Change in volume per atom and distance to the site's neighbours of antimony-doped crystals

This update covers 9 antimony-doped crystals, with the change in volume per atom and distance to the site's neighbours of each calculated with r2SCAN in VASP.

```
crystal     crystal structure                      defect  change in volume (%)  mean distance to neighbours (Å)
SrSiO3       cubic perovskite  Sb-doped, cell of 40 atoms                  5.90                           2.0319
YRu2Si2                I4/mmm  Sb-doped, cell of 25 atoms                  2.53                           2.5604
CdSe              zinc blende  Sb-doped, cell of 32 atoms                  2.35                           2.8060
Si                        R-3  Sb-doped, cell of 32 atoms                  2.04                           2.6249
CdSnSe2                P4/mmm  Sb-doped, cell of 32 atoms                  1.31                           2.9376
Si7Ge3                     Cm  Sb-doped, cell of 30 atoms                  1.29                           2.5866
Au5Sn                     R32  Sb-doped, cell of 24 atoms                  0.30                           2.9851
Cs2AgBiBr6              Fm-3m  Sb-doped, cell of 40 atoms                 −0.67                           2.8072
Ag2Te                  P2_1/c  Sb-doped, cell of 24 atoms                 −0.99                           2.8943
```

Sb-doped Au5Sn comes out on top for distance to the site's neighbours with 2.9851 Å, while Sb-doped SrSiO3 sits at the bottom with 2.0319 Å. Where the change in volume per atom is larger, the distance to the site's neighbours is usually smaller.

Compare Sb-doped CdSe with Sb-doped Si7Ge3. The change in volume per atom is larger for Sb-doped CdSe (2.35 % against 1.29 %), but the distance to the site's neighbours of Sb-doped CdSe is larger (2.8060 Å against 2.5866 Å). If we take only the 4 crystals that contain silicon, their mean distance to the site's neighbours is 2.4509 Å, while the rest of the table averages 2.8860 Å.